Calculated volume per atom and formation energy for crystals of space group P-6

In this section we compare 11 crystals of space group P-6. With PBE in Quantum ESPRESSO, we calculate their volume per atom and formation energy, which the table lists.

```
crystal      volume per atom (Å³)  formation energy (eV/atom)
TaNbN2                     11.519                       −1.19
ScIr6AsP3                  15.245                       −0.52
Ca3Hg3As2P                 24.348                       −0.60
Ba3Hg3As2P                 29.710                       −0.67
Mg3Hg3As2P                 21.688                       −0.15
Ta3NbV2N6                  10.844                       −1.09
Sr3Hg3As2P                 26.819                       −0.65
HfWN2                      11.762                       −1.07
Ti3Co3Si2Ge                13.207                       −0.72
TaNbP2                     18.109                       −0.44
Ta3Nb2VN6                  11.197                       −1.13
```

The volume per atom ranges from 10.844 Å³ for Ta3NbV2N6 up to 29.710 Å³ for Ba3Hg3As2P. The formation energy and the volume per atom mostly rise together: a higher formation energy usually comes with a larger volume per atom. The trend breaks for TaNbP2 and Ba3Hg3As2P. Although the formation energy of TaNbP2 is higher (−0.44 eV/atom, compared with −0.67 eV/atom for Ba3Hg3As2P), the volume per atom of TaNbP2 is smaller (18.109 Å³, compared with 29.710 Å³). We see a steady rise of the volume per atom along Mg3Hg3As2P 21.688 Å³, Ca3Hg3As2P 24.348 Å³, Sr3Hg3As2P 26.819 Å³, Ba3Hg3As2P 29.710 Å³, where each step swaps one element for the next heavier member of its group. The mean volume per atom is 25.641 Å³ for the 4 crystals that contain mercury, compared with 13.126 Å³ for the rest of the table.

Compared with measurements, PBE usually predicts slightly larger volumes and therefore slightly lower densities.